Below are the density, formation energy, minimum direct gap and minimum optical phonon frequency of 8 crystals that contain selenium. Each value comes from a WC calculation carried out in SIESTA 5.4.2.

| crystal | structure | density (g/cm³) | formation energy (eV/atom) | minimum direct gap (eV) | min. optical phonon at Γ (cm⁻¹) |
|---|---|---|---|---|---|
| Zr2HfTiSe8 | P-42m | 6.30 | -1.0839 | 0.26 | -57.32 |
| Sc2AgAsSe2 | I-4m2 | 4.41 | -0.9214 | 1.41 | 12.15 |
| ZnSnTeSe | P3m1 | 4.93 | -0.2160 | 1.17 | 18.50 |
| Mg2HgTe2Se | P3m1 | 5.06 | -0.6987 | 0.81 | 24.22 |
| ZnCdTeSe | P3m1 | 5.59 | -0.4238 | 0.74 | 32.78 |
| MgHgSe2 | P3m1 | 5.61 | -0.7652 | 0.42 | 35.70 |
| Zn3Be2Se2S3 | R3m | 4.17 | -0.7239 | 2.16 | 47.42 |
| MgZn2Se3 | I-4m2 | 4.49 | -0.8176 | 1.66 | 53.64 |

In this table, the formation energy and the minimum optical phonon frequency show no clear relation to each other. Among the crystals, 3 contain tellurium. Their formation energy averages -0.4462 eV/atom, while that of the others averages -0.8624 eV/atom. When reading the phonon frequencies below, treat each negative number as an imaginary frequency. Its presence means that the structure is not stable in this form.